Basal-plane Drude plasma energy, formation energy, density and volume per atom of crystals that contain molybdenum

Listed are 17 crystals that contain molybdenum with their basal-plane Drude plasma energy, formation energy, density and volume per atom, all computed at the PBEsol level in Quantum ESPRESSO 7.5.

| crystal | basal-plane Drude plasma energy (eV) | formation energy (eV/atom) | density (g/cm³) | volume per atom (Å³) |
|---|---|---|---|---|
| VMoC2 (R-3m) | 6.8 | -0.2527 | 7.5 | 9.464 |
| TaMoN2 (P-6m2) | 5.3 | -0.9059 | 12.3 | 10.271 |
| VMoC (I-4m2) | 4.3 | -0.2610 | 7.6 | 11.582 |
| WMoC (I-4m2) | 4.9 | -0.0941 | 13.3 | 12.117 |
| WMoSiC (P3m1) | 3.5 | -0.1134 | 10.8 | 12.335 |
| TiMoC (I-4m2) | 3.2 | -0.4518 | 6.8 | 12.616 |
| VWMoC (P3m1) | 5.5 | 0.1757 | 11.1 | 12.784 |
| MoP (WC type) | 5.3 | -0.7654 | 7.5 | 14.107 |
| Ti2NiMo (P4/mmm) | 4.7 | -0.2819 | 7.3 | 14.225 |
| Ti2CuMo (P4/mmm) | 4.8 | -0.1485 | 7.2 | 14.671 |
| TiMo3 (P4/mmm) | 7.6 | -0.1152 | 9.2 | 15.192 |
| TiAlMo2 (P4/mmm) | 3.2 | -0.1057 | 7.2 | 15.371 |
| W3Mo2 (I4/mmm) | 7.9 | -0.0066 | 15.9 | 15.515 |
| W2Mo (I4/mmm) | 7.9 | -0.0085 | 16.5 | 15.552 |
| TaW2Mo (P4/mmm) | 7.0 | -0.0817 | 16.8 | 15.967 |
| TiTaAlMo (P4mm) | 3.1 | -0.2787 | 9.1 | 16.020 |
| TaWMo (I4mm) | 7.2 | -0.1500 | 15.9 | 16.080 |

As a rule, the basal-plane Drude plasma energy is higher where the density is higher. The tendency fails for TiTaAlMo compared with Ti2CuMo: density 9.1 g/cm³ against 7.2 g/cm³, yet basal-plane Drude plasma energy 3.1 eV against 4.8 eV, so its basal-plane Drude plasma energy is lower despite its higher density. Another exception concerns WMoSiC, whose density of 10.8 g/cm³ is higher than the 7.5 g/cm³ of VMoC2, but whose basal-plane Drude plasma energy of 3.5 eV is lower than the 6.8 eV of VMoC2.